# Mean nearest-neighbour distance, surface energy and band gap for films with (11-20) faces

The table lists the mean nearest-neighbour distance, surface energy and band gap of 10 films with (11-20) faces, calculated with PBEsol in VASP 6.6.1.

```
crystal,crystal structure,film,mean nearest-neighbour distance (Å),surface energy (J/m²),band gap (eV)
Al4GaSb5(11-20),R3m,6.5 Å,2.66,0.636,0.00
TiTaSi2(11-20),R-3m,7.1 Å,2.49,2.053,0.00
Cu3Au(11-20),R-3m,5.4 Å,2.46,1.455,0.00
AuSnBi(11-20),P3m1,8.4 Å,2.78,0.680,0.00
HfC(11-20),P6_3mc,9.4 Å,2.15,2.146,0.00
MnSb(11-20),NiAs type,6.0 Å,2.66,1.231,0.00
Al6CoCu2Ag(11-20),P3m1,4.1 Å,2.44,1.382,0.00
ZnCdO2(11-20),R3m,5.0 Å,1.95,0.825,1.07
CdSe(11-20),wurtzite,8.6 Å,2.59,0.297,1.56
Mg2Zn3S5(11-20),R3m,5.8 Å,2.30,0.564,2.81
```

Surface energy and band gap tend to run opposite ways: a higher surface energy mostly means a smaller band gap. The tendency fails for ZnCdO2(11-20) compared with Al4GaSb5(11-20): surface energy 0.825 J/m² against 0.636 J/m², yet band gap 1.07 eV against 0.00 eV, so its band gap is larger despite its higher surface energy.